## Densities of states near the Fermi level of crystals of space group P-62m

For 15 crystals of space group P-62m, the densities of states near the Fermi level were calculated with r2SCAN+rVV10. The calculations were run in VASP 6.6.1, and the results are collected in the table. Prior to these calculations, the structures were relaxed with PBE. The mean atomic mass is not a calculated result but follows from the formula.

| crystal | DOS within 0.2 eV of the Fermi level (states/eV per atom) | mean atomic mass (u) |
|---|---|---|
| CoCuP | 0.675 | 51.15 |
| NiPdSi | 0.234 | 64.40 |
| CuRhP | 0.602 | 65.81 |
| PdPtSi | 0.172 | 109.86 |
| TiPdGe | 0.442 | 75.64 |
| ZrRuC | 0.468 | 68.10 |
| PdWGe | 0.632 | 120.96 |
| Hf3Bi2S3 | 0.164 | 131.20 |
| Zr6Ga2Pt | 0.968 | 97.99 |
| Hf3As2S3 | 0.121 | 97.69 |
| PdIrSi | 0.606 | 108.91 |
| GaIn2 | 0.469 | 99.79 |
| RuMoP | 0.936 | 76.00 |
| VPtSi | 0.539 | 91.37 |
| GaHg2 | 0.367 | 156.97 |

The mean atomic mass cannot be told from the density of states near the Fermi level here, since no clear relation between the two is found. Among the listed crystals, the density of states near the Fermi level is highest for Zr6Ga2Pt, at 0.968 states/eV per atom, and lowest for Hf3As2S3, at 0.121 states/eV per atom. Among the listed crystals, 3 contain phosphorus. Their mean density of states near the Fermi level is 0.738 states/eV per atom, against 0.432 states/eV per atom for the others. CuRhP and PdIrSi have nearly the same density of states near the Fermi level (0.602 states/eV per atom and 0.606 states/eV per atom) but clearly different mean atomic mass values (65.81 u and 108.91 u).